Computed values for crystals of four elements: elastic constant C13, elastic constant C12 and volume per atom

The following data cover 12 crystals of four elements. Their elastic constant C13, elastic constant C12 and volume per atom were calculated with PBE, using the unnamed code.

| crystal | C13 (GPa) | C12 (GPa) | volume per atom (Å³) |
|---|---|---|---|
| AlIn3As2P2 (R3m) | 30.62 | 37 | 26.4 |
| HgPbTeSe (R3m) | 27.33 | 29 | 39.2 |
| LaGaIn2O6 (R3) | 78.80 | 127 | 13.1 |
| Sr2NbAlO6 (P4/mmm) | 95.34 | 93 | 12.3 |
| Mg2GeSnO6 (R3) | 94.44 | 113 | 10.9 |
| LuNbGe2O8 (I-4m2) | 121.99 | 64 | 12.0 |
| Zn3HgSe2S2 (P3m1) | 35.69 | 40 | 23.4 |
| Mg2PbSe2S (P-3m1) | 38.96 | 38 | 22.8 |
| Hf2AlCuO6 (R3) | 95.27 | 174 | 11.3 |
| BaNb2PbO6 (P4/mmm) | 111.22 | 153 | 13.8 |
| TiNbAl2Ru4 (R-3m) | 150.95 | 151 | 14.5 |
| YAlIn2N4 (I4/mmm) | 122.57 | 96 | 12.5 |

There is a general tendency for a higher elastic constant C13 to be accompanied by a higher elastic constant C12. The tendency does not hold for LuNbGe2O8 and LaGaIn2O6. Here the crystal with the higher elastic constant C13, LuNbGe2O8 (121.99 GPa against 78.80 GPa), has the lower elastic constant C12 (64 GPa against 127 GPa). The comparison of YAlIn2N4 with Hf2AlCuO6 gives a further exception. The elastic constant C13 is 122.57 GPa for YAlIn2N4 and 95.27 GPa for Hf2AlCuO6, so YAlIn2N4 has the higher elastic constant C13, yet its elastic constant C12 of 96 GPa is lower than the value of 174 GPa for Hf2AlCuO6. Sr2NbAlO6 and Hf2AlCuO6 have nearly the same elastic constant C13 (95.34 GPa and 95.27 GPa) but clearly different elastic constants C12 (93 GPa and 174 GPa). The 3 crystals that contain selenium have a mean elastic constant C13 of 33.99 GPa, against 100.13 GPa for the rest. The elastic constant C13 ranges from 27.33 GPa for HgPbTeSe to 150.95 GPa for TiNbAl2Ru4.